Computed mean nearest-neighbour distance, density of states near the Fermi level and surface energy in films with (0001) faces that contain titanium

This table gives calculated values of the mean nearest-neighbour distance, density of states near the Fermi level and surface energy for 8 films with (0001) faces that contain titanium. The calculations used PBEsol as implemented in VASP 6.6.1.

```
crystal       crystal structure    film  mean nearest-neighbour distance (Å)  DOS within 0.2 eV of the Fermi level (states/eV per atom)  surface energy (J/m²)
Ti3Pb(0001)            P6_3/mmc   7.1 Å                                 2.85                                                       2.00                    1.7
Ti3Ag(0001)            P6_3/mmc   7.2 Å                                 2.78                                                       1.85                    1.9
Ti3In(0001)            P6_3/mmc   4.7 Å                                 2.69                                                       2.14                    1.8
Ti(0001)                 P6/mmm  10.3 Å                                 2.67                                                       1.34                    2.7
TiW2(0001)            CdI2 type  11.0 Å                                 2.60                                                       1.14                    4.0
TiNi3(0001)            P6_3/mmc  18.5 Å                                 2.46                                                       0.41                    2.4
TiOF(0001)                 R-3m   5.8 Å                                 2.08                                                       0.72                    0.2
TiCoO3(0001)                R-3  18.4 Å                                 1.89                                                       0.68                    0.9
```

The density of states near the Fermi level ranges from 0.41 states/eV per atom for TiNi3(0001) to 2.14 states/eV per atom for Ti3In(0001). As a rule, the crystals with the higher density of states near the Fermi level are also those whose mean nearest-neighbour distance is larger. One counterexample is Ti3In(0001), whose density of states near the Fermi level of 2.14 states/eV per atom is higher than that of Ti3Pb(0001) (2.00 states/eV per atom), although its mean nearest-neighbour distance, 2.69 Å, is smaller than the 2.85 Å of Ti3Pb(0001).